### Results for point defects in crystals that contain tin: gap between filled and empty levels, maximum shift of a host atom and outward shift of the neighbours

Listed below are the calculated gap between filled and empty levels, maximum shift of a host atom and outward shift of the neighbours of 9 point defects in crystals that contain tin. All values come from PBEsol calculations carried out in GPAW 26.7.0.

| crystal | crystal structure | defect | gap between filled and empty levels (eV) | max. shift of a host atom (Å) | mean outward shift of neighbours (Å) |
|---|---|---|---|---|---|
| Si4SnC5 | I-4 | Sn-on-Si antisite, cell of 30 atoms | 1.49 | 0.211 | 0.20 |
| SnSeS | – | Sn vacancy (next to 2 S and 4 Se), sheet, cell of 26 atoms | 0.83 | 1.108 | −0.10 |
| GeSn2Se4S2 | – | S vacancy (next to 2 Ge and 1 Sn), sheet, cell of 26 atoms | 0.41 | 0.400 | 0.21 |
| Si2Ge2Sn | Cm | Si-on-Ge antisite (next to 3 Si and 1 Sn), cell of 30 atoms | 0.20 | 0.041 | −0.04 |
| Si7SnC8 | Cm | C vacancy (site 5 of 8), cell of 31 atoms | 0.06 | 0.089 | 0.07 |
| Si2Ge3Sn | Imm2 | Sn vacancy, cell of 29 atoms | 0.00 | 0.622 | −0.39 |
| Si4Ge5Sn | Imm2 | Ge vacancy (next to 4 Si), cell of 29 atoms | 0.00 | 2.250 | −0.62 |
| Si7GeSn4 | Pm | Si vacancy (site 5 of 7), cell of 23 atoms | 0.00 | 0.524 | −0.37 |
| SiGe3Sn2 | P3m1 | Si-on-Sn antisite (site 1 of 4), cell of 36 atoms | 0.00 | 0.210 | −0.18 |

The mean gap between filled and empty levels is 0.10 eV for the 6 crystals that contain germanium and 0.79 eV for the others. On the whole, a larger outward shift of the neighbours goes together with a larger gap between filled and empty levels in this table. The tendency does not hold for every pair. For the C vacancy in Si7SnC8, the outward shift of the neighbours is larger than for the Sn vacancy in SnSeS (0.07 Å and −0.10 Å), but the gap between filled and empty levels is smaller (0.06 eV and 0.83 eV).